Listed below are volume per atom, density of states near the Fermi level and formation energy of 7 crystals of space group P6_3/mmc. Every value was calculated with SCAN using VASP.

\begin{tabular}{lrrr}
\hline
crystal & volume per atom (Å³) & DOS within 0.2 eV of the Fermi level (states/eV per atom) & formation energy (eV/atom) \\
\hline
Ta2Sb & 18.556 & 0.668 & 0.2132 \\
Ta2Sn & 18.532 & 0.727 & 0.1501 \\
NbPt3 & 15.186 & 0.632 & -0.8119 \\
ZrAlNi2 & 14.292 & 0.649 & -0.7255 \\
NbNi3 & 11.880 & 0.515 & -0.2782 \\
Ta2Ga & 16.413 & 0.680 & -0.1763 \\
NbIr3 & 14.323 & 0.293 & -0.7591 \\
\hline
\end{tabular}

Looking at the density of states near the Fermi level alone, the range runs from 0.293 states/eV per atom for NbIr3 to 0.727 states/eV per atom for Ta2Sn. A tendency is clear: where the volume per atom is larger, the density of states near the Fermi level is mostly higher too. Against the trend, the density of states near the Fermi level of Ta2Sb (0.668 states/eV per atom) is lower than that of Ta2Sn (0.727 states/eV per atom), even though the volume per atom of Ta2Sb is larger, 18.556 Å³ against 18.532 Å³. The volume per atom hardly separates ZrAlNi2 (14.292 Å³) from NbIr3 (14.323 Å³). Their density of states near the Fermi level, however, does: 0.649 states/eV per atom for ZrAlNi2 and 0.293 states/eV per atom for NbIr3.